We ran PBE+D3(BJ) calculations in GPAW on 13 point defects in crystals that contain sulfur, and the table shows the resulting maximum shift of a host atom and maximum gap near the Fermi level.

| crystal | crystal structure | defect | max. shift of a host atom (Å) | max. gap near the Fermi level (eV) |
|---|---|---|---|---|
| HfSeS | P3m1 | Se-on-S antisite, cell of 27 atoms | 0.02 | 0.49 |
| WSeS | P-6m2 | Se-on-S antisite, cell of 24 atoms | 0.03 | 0.82 |
| WMo3Se5S3 | P3m1 | S-on-Se antisite (site 5 of 5), cell of 36 atoms | 0.03 | 0.42 |
| Zr2SeS3 | P3m1 | Se-on-S antisite (site 1 of 3), cell of 24 atoms | 0.04 | 0.35 |
| Al2SeS | P-6m2 | Se-on-S antisite, cell of 32 atoms | 0.05 | 1.13 |
| Sn4Se7S | Pm | S-on-Sn antisite (site 3 of 4), cell of 24 atoms | 0.12 | 0.53 |
| MoSeS | P-6m2 | Se-on-Mo antisite (next to 6 S), cell of 24 atoms | 0.13 | 0.36 |
| HfS2 | CdI2 type | H interstitial, +3% biaxial strain in the (0001) plane, cell of 28 atoms | 0.14 | 1.02 |
| GaInS2 | P-6m2 | S interstitial, cell of 33 atoms | 0.80 | 0.84 |
| Mo2SeS3 | P3m1 | S interstitial, cell of 25 atoms | 1.00 | 0.30 |
| ZrHfS4 | P-3m1 | S interstitial, cell of 37 atoms | 1.04 | 0.35 |
| Sn3SeS5 | P3m1 | Sn vacancy (site 2 of 3), cell of 35 atoms | 1.10 | 0.72 |
| Ga3Se2S | Cm | Ga vacancy (site 6 of 6), cell of 35 atoms | 1.19 | 1.22 |

The maximum shift of a host atom ranges from 0.02 Å for the Se-on-S antisite in HfSeS up to 1.19 Å for the Ga vacancy in Ga3Se2S. In this table the maximum gap near the Fermi level and the maximum shift of a host atom show no clear relation to each other.